### Crystals of three elements and their maximum zone-centre phonon frequency without LO shift, density, Young's modulus and elastic constant C13

The table that follows gathers 11 crystals of three elements together with their maximum zone-centre phonon frequency without LO shift, density, Young's modulus and elastic constant C13. The values are not measured but calculated, with PBEsol as implemented in VASP 6.6.1.

```
crystal	structure	max. phonon at Γ, no LO shift (cm⁻¹)	density (g/cm³)	Young's modulus (GPa)	C13 (GPa)
NaHF2	I4/mcm	1654	2.635	54.76	12
K3TaO8	I-42m	903	3.936	41.29	16
BaTiTe3	P3m1	230	5.827	42.05	31
SrMg2N2	P4mm	614	3.366	80.64	40
AlGaSe3	R32	308	5.317	81.10	44
Si5SnC6	P3m1	931	4.084	374.75	61
InAg2Au	P3m1	165	12.093	70.87	87
Ti2CuAg	P4mm	303	7.342	161.66	118
Mn2Al3Co	P4/mmm	377	5.646	237.94	119
NbAlO4	I-4m2	699	4.460	179.73	129
NiIr2Si6	I4/mmm	405	7.780	111.57	174
```

No crystal in the table exceeds NaHF2 in maximum zone-centre phonon frequency without LO shift (1654 cm⁻¹), and none falls below InAg2Au (165 cm⁻¹). By and large, density and maximum zone-centre phonon frequency without LO shift run against each other in this table. A counterexample: Si5SnC6 (density 4.084 g/cm³, maximum zone-centre phonon frequency without LO shift 931 cm⁻¹) and SrMg2N2 (density 3.366 g/cm³, maximum zone-centre phonon frequency without LO shift 614 cm⁻¹). The density of Si5SnC6 is higher, yet its maximum zone-centre phonon frequency without LO shift is higher.